## Formation energy and minimum optical phonon frequency for a set of crystals of space group P2_1/c

For 8 crystals of space group P2_1/c, the formation energy and minimum optical phonon frequency were calculated with SevenNet-0 using SevenNet 0.13.0 and are given below.

| crystal | formation energy (eV/atom) | min. optical phonon at Γ (cm⁻¹) |
|---|---|---|
| ScTaO4 | -3.2286 | 70.1 |
| La2ScInO6 | -3.0654 | 72.8 |
| SrLa2SnO6 | -2.7353 | 57.4 |
| NbAlO4 | -2.6004 | -199.0 |
| TaPO | -1.4193 | -73.7 |
| Mg3N2O8 | -1.2563 | 102.6 |
| Al9Ru2 | -0.4400 | 30.2 |
| CdGeN2 | 0.0686 | 61.3 |

The highest minimum optical phonon frequency in the table is found for Mg3N2O8 (102.6 cm⁻¹), the lowest for NbAlO4 (-199.0 cm⁻¹). No consistent connection is found here between minimum optical phonon frequency and formation energy.

A negative entry in the table of phonon frequencies is to be read as an imaginary frequency. Such a frequency indicates that the structure, in this form, is not stable.